Overview of density, volume per atom and band gap in crystals that contain nitrogen

For this table we calculated the density, volume per atom and band gap of 20 crystals that contain nitrogen, using vdW-DF3-opt2 as implemented in Quantum ESPRESSO. The mean atomic mass is not a calculated result. It follows directly from the formula.

```
crystal             mean atomic mass (u)  density (g/cm³)  volume per atom (Å³)  band gap (eV)
H4CN2O (P2_12_12)                      8              1.5                  8.24            5.1
BN (zinc blende)                      12              3.5                  5.92            4.5
AlN (rock salt)                       20              4.1                  8.38            4.4
BN (P6_3/mmc)                         12              2.3                  8.86            4.1
AlN (P4_2/mnm)                        20              3.1                 11.01            3.7
BN (Fmm2)                             12              2.3                  8.91            3.3
TiGeN2O (Cc)                          33              3.5                 15.43            2.6
ScBN2 (P3m1)                          21              3.4                 10.14            2.0
GaN (wurtzite)                        42              6.0                 11.53            1.8
Al3Ga2InN6 (P3m1)                     35              5.0                 11.71            1.2
Al3B3SbP2N3 (P31m)                    28              3.8                 12.43            0.6
AlBSbN (P3m1)                         43              4.9                 14.63            0.0
Ti4CN3 (Cmmm)                         31              5.3                  9.58            0.0
NbN (WC type)                         53              8.2                 10.82            0.0
Zr2CN (P4/mmm)                        52              7.0                 12.43            0.0
W2N3 (P6_3/mmc)                       82             12.2                 11.17            0.0
Al3B3Sb2PN3 (P31m)                    36              4.4                 13.45            0.0
LaN (rock salt)                       76              6.9                 18.32            0.0
B2AsN (P-4m2)                         28              4.8                  9.63            0.0
Zr4CN3 (Cmmm)                         52              7.1                 12.21            0.0
```

Looking at volume per atom and mean atomic mass side by side, most crystals with a larger volume per atom also show a higher mean atomic mass. An example that goes the other way: the volume per atom of TiGeN2O (15.43 Å³) is larger than that of W2N3 (11.17 Å³), and still TiGeN2O has a lower mean atomic mass, 33 u compared with 82 u. The volume per atom spans from 5.92 Å³ for BN (zinc blende) up to 18.32 Å³ for LaN. The mean volume per atom is 13.50 Å³ for the 3 crystals that contain antimony and 10.84 Å³ for all the others. For AlN (P4_2/mnm) and NbN the volume per atom is almost the same (11.01 Å³ versus 10.82 Å³), yet the mean atomic mass of AlN (P4_2/mnm) is 20 u and that of NbN is 53 u.